Here we collect 13 crystals of space group Imm2 and their maximum zone-centre phonon frequency without LO shift, density, Debye temperature and shear modulus. Every value was calculated with MACE-MPA-0, using MACE.

```json
[
  {"crystal": "MnCrTe2", "max. phonon at Γ, no LO shift (cm⁻¹)": 178.97, "density (g/cm³)": 6.43, "elastic Debye temperature (K)": 216, "shear modulus (GPa)": 22.16},
  {"crystal": "CdHg2Se2S", "max. phonon at Γ, no LO shift (cm⁻¹)": 222.43, "density (g/cm³)": 6.62, "elastic Debye temperature (K)": 152, "shear modulus (GPa)": 13.05},
  {"crystal": "Mn2CdSe2S", "max. phonon at Γ, no LO shift (cm⁻¹)": 270.49, "density (g/cm³)": 4.33, "elastic Debye temperature (K)": 191, "shear modulus (GPa)": 12.42},
  {"crystal": "SiGe5Sn4", "max. phonon at Γ, no LO shift (cm⁻¹)": 308.14, "density (g/cm³)": 5.24, "elastic Debye temperature (K)": 216, "shear modulus (GPa)": 19.99},
  {"crystal": "Al3CoCu3", "max. phonon at Γ, no LO shift (cm⁻¹)": 325.67, "density (g/cm³)": 6.13, "elastic Debye temperature (K)": 381, "shear modulus (GPa)": 43.58},
  {"crystal": "MgZn6O7", "max. phonon at Γ, no LO shift (cm⁻¹)": 547.26, "density (g/cm³)": 5.06, "elastic Debye temperature (K)": 418, "shear modulus (GPa)": 42.34},
  {"crystal": "B3P2N", "max. phonon at Γ, no LO shift (cm⁻¹)": 613.07, "density (g/cm³)": 2.98, "elastic Debye temperature (K)": 887, "shear modulus (GPa)": 99.67},
  {"crystal": "Zr3Sn3N8", "max. phonon at Γ, no LO shift (cm⁻¹)": 637.08, "density (g/cm³)": 6.39, "elastic Debye temperature (K)": 419, "shear modulus (GPa)": 57.85},
  {"crystal": "AlGaIn2O6", "max. phonon at Γ, no LO shift (cm⁻¹)": 729.81, "density (g/cm³)": 4.30, "elastic Debye temperature (K)": 392, "shear modulus (GPa)": 38.26},
  {"crystal": "SrGe6N8", "max. phonon at Γ, no LO shift (cm⁻¹)": 770.72, "density (g/cm³)": 4.98, "elastic Debye temperature (K)": 423, "shear modulus (GPa)": 47.49},
  {"crystal": "V2SiSnO8", "max. phonon at Γ, no LO shift (cm⁻¹)": 777.97, "density (g/cm³)": 5.06, "elastic Debye temperature (K)": 684, "shear modulus (GPa)": 101.34},
  {"crystal": "Zr2Si3O10", "max. phonon at Γ, no LO shift (cm⁻¹)": 1024.68, "density (g/cm³)": 1.68, "elastic Debye temperature (K)": 328, "shear modulus (GPa)": 14.90},
  {"crystal": "Mg2SiH2O5", "max. phonon at Γ, no LO shift (cm⁻¹)": 3594.63, "density (g/cm³)": 2.19, "elastic Debye temperature (K)": 508, "shear modulus (GPa)": 26.66}
]
```

The shear modulus ranges from 12.42 GPa for Mn2CdSe2S up to 101.34 GPa for V2SiSnO8. There is a rough trend that the shear modulus is higher where the Debye temperature is higher. Mg2SiH2O5 and Al3CoCu3 do not follow this. The Debye temperature of Mg2SiH2O5 is higher (508 K versus 381 K), but its shear modulus of 26.66 GPa is lower than the 43.58 GPa of Al3CoCu3.